The table lists the minimum direct gaps of 9 crystals that contain sodium, calculated with r2SCAN in GPAW. The crystal structures were relaxed beforehand with PBEsol. The mean atomic mass follows directly from the formula and was not calculated.

```
crystal,minimum direct gap (eV),mean atomic mass (u)
NaLi2F3 (Immm),8.50,16
Cs2NaLuCl6 (Fm-3m),6.03,68
NaLiTa2O6 (R3),5.11,49
NaYS2 (R-3m),3.52,44
NaLuC4 (Cm),3.29,41
NaTi2BiO6 (I-42m),2.60,42
NaLi2Sb (Heusler),2.50,40
Na2Te3 (Cmce),0.86,86
NaLiCo2O4 (Pmm2),0.25,26
```

The largest minimum direct gap belongs to NaLi2F3, at 8.50 eV. The smallest belongs to NaLiCo2O4, at 0.25 eV. No clear link between mean atomic mass and minimum direct gap is visible here.